The table lists 16 crystals that contain gallium with their volume per atom, minimum direct gap, effective electron mass and formation energy. All values were calculated with PBE in VASP. Volumes from PBE are usually slightly too large. The densities are then slightly too low.

```
crystal,structure,volume per atom (Å³),minimum direct gap (eV),electron mass (mₑ),formation energy (eV/atom)
YGaO3,I4/mcm,11.28,3.6,0.82,-2.594
Al2Ga2InP5,Cm,21.86,1.7,0.37,-0.457
Ca6GaN5,P6_3/mcm,17.70,0.9,0.34,-0.802
LiGaSeS,I2_12_12_1,22.16,2.5,0.29,-0.969
Y4GaN5,R-3m,13.74,1.2,0.28,-1.332
Al4GaInN6,P3m1,11.66,1.3,0.27,-0.935
Al2GaSbN2,P2_1,15.28,1.1,0.27,-0.463
Al5Ga2InN8,P-42m,11.51,2.4,0.24,-0.946
YScAl2Ga4N8,I-4m2,12.61,2.2,0.23,-0.850
ZnGa4CdO8,C2/m,11.34,0.8,0.18,-1.600
Al3Ga3In2N8,Pm,12.35,1.0,0.17,-0.603
GaN,zinc blende,11.77,1.5,0.14,-0.462
Ga4P3F3,C2,17.67,0.7,0.13,-1.045
Ga7AsP6,Imm2,21.23,1.3,0.09,-0.408
AlGaBSb3,C222_1,25.65,0.5,0.06,0.098
Ga5As4P,I-4m2,23.13,0.4,0.03,-0.355
```

- The formation energy and the volume per atom tend to rise together. A higher formation energy usually comes with a larger volume per atom.
- Among the departures from this tendency is GaN. Its formation energy of -0.462 eV/atom exceeds the -0.969 eV/atom of LiGaSeS, whereas its volume per atom (11.77 Å³) is smaller than the 22.16 Å³ found for LiGaSeS.
- Al4GaInN6 and Y4GaN5 also break the trend. The formation energy of Al4GaInN6 is higher, at -0.935 eV/atom against -1.332 eV/atom. But the volume per atom of Al4GaInN6 is smaller, at 11.66 Å³ against 13.74 Å³.
- Of the crystals here, 3 contain yttrium. For them the mean formation energy is -1.592 eV/atom, against -0.688 eV/atom for the others.
- Of all crystals here, AlGaBSb3 has the highest formation energy. Its value is 0.098 eV/atom. The lowest formation energy belongs to YGaO3, with -2.594 eV/atom.
- Compare Al2Ga2InP5 with GaN. Their formation energy is close, -0.457 eV/atom and -0.462 eV/atom. But the volume per atom is 21.86 Å³ for Al2Ga2InP5 and 11.77 Å³ for GaN.